### Fermi velocity and volume per atom across a set of crystals that contain vanadium

The table lists Fermi velocity and volume per atom for 14 crystals that contain vanadium. All values were calculated with r2SCAN in the unnamed code.

| crystal | structure | mean Fermi velocity (×10⁵ m/s) | volume per atom (Å³) |
|---|---|---|---|
| TiVC | R3m | 2.855 | 11.99 |
| NbVSi | P3m1 | 4.819 | 16.00 |
| VMoN2 | Pmm2 | 3.888 | 9.30 |
| VSiO2 | R-3m | 3.733 | 9.61 |
| V3W | Fm-3m | 4.451 | 13.88 |
| ZrVC2 | R-3m | 4.137 | 10.89 |
| VS | NiAs type | 3.566 | 13.24 |
| V2CN | R-3m | 3.953 | 8.79 |
| TiVC2 | P4/mmm | 4.595 | 9.48 |
| ZrVC | R3m | 3.215 | 13.87 |
| HfVSiC | P4/mmm | 3.212 | 14.14 |
| VWC2 | Pmm2 | 2.937 | 9.84 |
| VMoN2 | Imm2 | 4.040 | 9.30 |
| ScVN2 | R-3m | 3.452 | 9.76 |

Knowing the Fermi velocity of a crystal in this table says little about its volume per atom. The volume per atom is largest for NbVSi (16.00 Å³) and smallest for V2CN (8.79 Å³). Of the crystals in the table, 4 contain nitrogen. Their mean volume per atom is 9.29 Å³. For the rest the mean is 12.29 Å³.